Calculated ionisation energy, minimum direct gap and electron affinity across films with (11-20) faces

This table gathers 8 films with (11-20) faces and gives the ionisation energy, minimum direct gap and electron affinity of each, as BLYP predicts them in SIESTA. All calculations start from crystal structures that PBEsol has already relaxed.

| crystal | crystal structure | film | ionisation energy (eV) | minimum direct gap (eV) | electron affinity (eV) |
|---|---|---|---|---|---|
| ScAlN2(11-20) | R-3m | 6.1 Å | 3.4 | 1.80 | 2.1 |
| SnGeSiC(11-20) | R3m | 7.5 Å | 4.1 | 0.30 | 3.9 |
| Ga3SbAsP(11-20) | P3m1 | 8.1 Å | 4.5 | 1.29 | 3.5 |
| GaInAs2(11-20) | P3m1 | 4.1 Å | 5.1 | 1.77 | 3.3 |
| ZnTe(11-20) | wurtzite | 6.4 Å | 5.1 | 2.55 | 2.7 |
| ScInO3(11-20) | R3c | 8.1 Å | 6.2 | 2.12 | 4.1 |
| RhF3(11-20) | R-3c | 4.9 Å | 6.7 | 0.28 | 6.5 |
| Li2NbBiO6(11-20) | R-3 | 7.8 Å | 6.8 | 1.01 | 5.8 |

Between ScAlN2(11-20), at 2.1 eV, and RhF3(11-20), at 6.5 eV, lie the electron affinities of all the other crystals. Crystals with a larger electron affinity mostly have a higher ionisation energy as well. The trend does not hold for SnGeSiC(11-20) and ZnTe(11-20). The electron affinity of SnGeSiC(11-20) (3.9 eV) exceeds that of ZnTe(11-20) (2.7 eV), while the ionisation energy of SnGeSiC(11-20) (4.1 eV) is lower than the 5.1 eV of ZnTe(11-20).